Here we compare 9 films that contain platinum. For each, the table gives the density of states near the Fermi level and work function. These were calculated with PBE, using GPAW.

```
crystal           crystal structure                     film  DOS within 0.2 eV of the Fermi level (states/eV per atom)  work function (eV)
Al3Pt2(0001)                  P-3m1                   15.7 Å                                                       0.18                 4.2
Pt2Si3(0001)               P6_3/mmc                   18.1 Å                                                       0.32                 4.3
PtSi(001)                      Pnma                   14.9 Å                                                       0.36                 4.7
PtIrSi2(010)                 P2_1/m                    7.2 Å                                                       0.43                 4.8
Ti2Pt6Si3Ge(100)                  –   8 Å, Ti at the surface                                                       0.50                 4.6
CoPtGe2(100)                 Pmn2_1                    5.4 Å                                                       0.71                 4.6
Co5Pt2(111)                       –  14 Å, Pt at the surface                                                       1.03                 5.2
VPt3(111)                Cu3Au type                    9.0 Å                                                       1.21                 5.2
Co3Ni2PtIr2(100)                  –  10 Å, Pt at the surface                                                       1.36                 5.0
```

The density of states near the Fermi level is highest for Co3Ni2PtIr2(100) (1.36 states/eV per atom). It is lowest for Al3Pt2(0001) (0.18 states/eV per atom). Crystals with a higher density of states near the Fermi level mostly have a larger work function as well. This is a tendency, not a strict rule. Compare CoPtGe2(100) with PtIrSi2(010). The density of states near the Fermi level of CoPtGe2(100) is higher, 0.71 states/eV per atom against 0.43 states/eV per atom. But the work function of CoPtGe2(100) is smaller, 4.6 eV against 4.8 eV. Consider the 3 crystals that contain cobalt. Their density of states near the Fermi level averages 1.03 states/eV per atom. For all other crystals, the average is 0.50 states/eV per atom.